**Density, lattice parameter b, band gap and formation energy across crystals of space group Pm that contain germanium**

I ran 6 crystals of space group Pm that contain germanium through VASP 6.6.1 at the rVV10 level. The table gives their density, lattice parameter b, band gap and formation energy.

| crystal | density (g/cm³) | b (Å) | band gap (eV) | formation energy (eV/atom) |
|---|---|---|---|---|
| Ge4TeSeSO | 4.7 | 3.77 | 0.370 | −0.421 |
| Ni3PtSi3Ge | 7.9 | 3.47 | 0.000 | −0.375 |
| GePb3Se4 | 6.8 | 4.15 | 0.268 | −0.312 |
| Ge4Te2SeS | 5.0 | 4.07 | 0.691 | −0.180 |
| Ge4Te3S | 5.2 | 4.18 | 0.380 | −0.162 |
| MgGeSn2O4 | 4.7 | 3.98 | 1.005 | −1.653 |

If you sort by formation energy, the lattice parameter b mostly rises along with it. A higher formation energy tends to mean a larger lattice parameter b. Compare Ni3PtSi3Ge with MgGeSn2O4. Ni3PtSi3Ge has a higher formation energy (−0.375 eV/atom against −1.653 eV/atom). Its lattice parameter b, though, is smaller: 3.47 Å against 3.98 Å. The largest lattice parameter b in the table belongs to Ge4Te3S (4.18 Å). The smallest belongs to Ni3PtSi3Ge (3.47 Å).